Defect formation energy and maximum gap near the Fermi level of 11 gallium vacancies, from PBEsol calculations in VASP 6.6.1.

| crystal | crystal structure | defect | defect formation energy (eV) | max. gap near the Fermi level (eV) |
|---|---|---|---|---|
| YGaO3 | R32 | Ga vacancy, cell of 39 atoms | 7.97 | 3.28 |
| Ga4GeO8 | C2/m | Ga vacancy (6-fold site), cell of 25 atoms | 10.00 | 2.22 |
| AlGa2InO6 | Cm | Ga vacancy (site 1 of 2), cell of 29 atoms | 9.55 | 1.86 |
| GaSe | – | Ga vacancy (site 1 of 3), sheet, cell of 35 atoms | 2.31 | 1.32 |
| Al2GaP3 | C222 | Ga vacancy, cell of 23 atoms | 4.46 | 1.17 |
| Ga2InP3 | Imm2 | Ga vacancy, cell of 29 atoms | 4.31 | 1.15 |
| Al5Ga2As7 | C2 | Ga vacancy, cell of 27 atoms | 3.73 | 1.13 |
| Al2GaInN4 | I-4 | Ga vacancy, cell of 31 atoms | 7.21 | 1.03 |
| AlGa4As4P | Cm | Ga vacancy (site 1 of 4), cell of 29 atoms | 3.40 | 0.87 |
| Ga3AlAs4 | P-4m2 | Ga vacancy (site 2 of 2), +1% biaxial strain in the (001) plane, cell of 31 atoms | 3.30 | 0.58 |
| AlGa4As5 | R3m | Ga vacancy (site 3 of 4), cell of 29 atoms | 3.37 | 0.24 |

- Maximum gap near the Fermi level is largest for the Ga vacancy in YGaO3 (3.28 eV) and smallest for the Ga vacancy in AlGa4As5 (0.24 eV).
- Mostly, a crystal with a higher defect formation energy also has a larger maximum gap near the Fermi level.
- For the Ga vacancy in Al2GaInN4 the defect formation energy is higher than for the Ga vacancy in GaSe (7.21 eV, 2.31 eV), but the maximum gap near the Fermi level is smaller (1.03 eV, 1.32 eV).
- The 3 crystals that contain oxygen have a mean maximum gap near the Fermi level of 2.45 eV, the others 0.94 eV.

Neutral defects only, with energies taken relative to the pure elements as the source and sink of atoms.